Point defects in crystals that contain titanium: substitution energy and distance to the site's neighbours

We now look at 15 point defects in crystals that contain titanium. Their substitution energy and distance to the site's neighbours, as given below, come from LDA calculations carried out in the unnamed plane-wave code.

```
crystal	crystal structure	defect	substitution energy (eV)	mean distance to neighbours (Å)
ZrTiO4	I-4m2	Sc-doped, −1% biaxial strain in the (001) plane, cell of 30 atoms	1.5	2.06
TiTaNbC3	P3m1	Sn-doped, cell of 24 atoms	6.0	2.24
Ti5Al2C3	R-3m	Hf-doped, cell of 40 atoms	0.3	2.22
Ti2Ga	P6_3/mmc	Ge-doped, cell of 36 atoms	-0.7	2.74
Ti5WC6	C2/m	Cl-doped, cell of 36 atoms	1.0	2.38
BaTiO3	Amm2	Sr-doped, cell of 40 atoms	-0.1	2.75
TiTa3C3	R3m	Sc-doped, cell of 28 atoms	-0.3	2.25
Ti4VCrC4	C2/m	S-doped, cell of 30 atoms	0.2	2.23
TiWC2	R-3m	B-doped, cell of 52 atoms	0.1	2.17
Sr2TiRuO6	P4/mmm	La-doped, cell of 40 atoms	-1.6	2.68
Ti2NbVO8	Cm	Zr-doped, cell of 36 atoms	-0.8	2.08
Ti6C5N	C2/m	O-doped, cell of 36 atoms	-4.6	2.16
TiTaAl2	C2/m	Zn-doped, cell of 36 atoms	0.4	2.80
SrTiO3	cubic perovskite	Ni-doped, cell of 40 atoms	8.1	1.87
Ti	P6/mmm	V-doped, cell of 36 atoms	0.4	2.77
```

For this set of crystals, the distance to the site's neighbours and the substitution energy vary without any clear link between them. Sn-doped TiTaNbC3 and S-doped Ti4VCrC4 have nearly the same distance to the site's neighbours (2.24 Å and 2.23 Å), yet their values of substitution energy differ clearly: 6.0 eV against 0.2 eV. Among these crystals, Zn-doped TiTaAl2 has the largest distance to the site's neighbours, at 2.80 Å, and Ni-doped SrTiO3 the smallest distance to the site's neighbours, at 1.87 Å.

The defects are neutral, and their energies refer to atoms exchanged with the pure elements.